Band gap and volume per atom of crystals that contain hydrogen

For 12 crystals that contain hydrogen, the band gap and volume per atom were calculated with PBEsol, using GPAW. The values are given in the table below.

| crystal | band gap (eV) | volume per atom (Å³) |
|---|---|---|
| CsK2TeH (P4/mmm) | 2.128 | 33.275 |
| K3TeH (Pm-3m) | 2.963 | 29.464 |
| RbH (rock salt) | 2.689 | 25.921 |
| BaScGeH (P-6m2) | 0.000 | 21.980 |
| HfTeH2 (P4/mmm) | 0.000 | 20.460 |
| Sr3Ga3SiGe2H3 (R3) | 0.361 | 18.578 |
| CsNaMnH6 (F-43m) | 2.255 | 15.680 |
| Li4PH (I4_1/a) | 1.093 | 14.253 |
| V2SiSnH2 (Pmm2) | 0.000 | 11.075 |
| NaLi3H4 (Pmmm) | 3.126 | 9.502 |
| Mg2OsH6 (Fm-3m) | 3.279 | 8.014 |
| ZrCdH6 (R-3m) | 0.000 | 7.388 |

The volume per atom ranges from 7.388 Å³ for ZrCdH6 to 33.275 Å³ for CsK2TeH. The band gap and the volume per atom do not appear to be related in any clear way here. The mean volume per atom is 27.733 Å³ among the 3 crystals that contain tellurium and 14.710 Å³ among those that do not.